### Crystals of three elements: minimum optical phonon frequency, density, bulk modulus and shear modulus

For 9 crystals of three elements, the minimum optical phonon frequency, density, bulk modulus and shear modulus given here were calculated with MACE-MPA-0, using MACE.

```
crystal    structure  min. optical phonon at Γ (cm⁻¹)  density (g/cm³)  bulk modulus (GPa)  shear modulus (GPa)
NbMo7N8         P3m1                               35              9.0               366.4               150.96
Ti5NbN6         C2/m                              126              5.9               255.8               149.81
Sc5InN6         Cmmm                              152              5.0               187.2               143.90
HfTiN           Cmmm                               63              9.5               209.5               110.02
CaAl2C2         P2/m                              150              2.7               103.5                53.92
CrPbO4          Cmmm                               70              7.3               145.2                48.73
Mg3Ni3As4      P-43m                               70              4.8                83.0                21.37
MgAl2Ga        I-4m2                              124              3.4                58.4                19.34
SrMnSn2       I4/mmm                               14              5.5                33.8                15.13
```

Where the shear modulus is higher, the bulk modulus is mostly higher as well. Not every pair follows the pattern. For Sc5InN6 and HfTiN, the shear moduli are 143.90 GPa and 110.02 GPa, so Sc5InN6 has the higher shear modulus, yet the bulk moduli are 187.2 GPa and 209.5 GPa, and the bulk modulus of Sc5InN6 is the lower one. At 366.4 GPa, the bulk modulus of NbMo7N8 is the highest listed here. The lowest value, 33.8 GPa, is that of SrMnSn2.